All of the numbers in the following table come from calculations with r2SCAN, run in VASP. They give the density of states near the Fermi level and volume per atom of 11 crystals of two elements.

```
crystal,DOS within 0.2 eV of the Fermi level (states/eV per atom),volume per atom (Å³)
Ga2Se3 (C2/m),0.086,23.0
W2Ge (P-31m),0.438,18.6
InPd (WC type),0.424,18.3
TiMo (Pmm2),1.037,16.0
HfPd3 (Cu3Au type),0.179,15.7
MnFe3 (Cu3Au type),0.627,12.8
Al3Cu5 (Cmmm),0.177,12.5
Fe2Ni (cubic Laves),0.597,12.0
Cu7Ir (P4/mmm),0.426,11.9
NbB2 (P6/mmm),0.338,9.3
OsB2 (Pmmn),0.185,9.2
```

- Of all the crystals listed, TiMo has the highest density of states near the Fermi level (1.037 states/eV per atom) and Ga2Se3 the lowest (0.086 states/eV per atom).
- Sorting the table by volume per atom leaves the values of density of states near the Fermi level in no recognisable order, so the two appear unrelated in this set.
- Two crystals can be alike in one property and quite different in another. TiMo and HfPd3 have nearly the same volume per atom, 16.0 Å³ and 15.7 Å³, but their density of states near the Fermi level differs clearly, at 1.037 states/eV per atom and 0.179 states/eV per atom.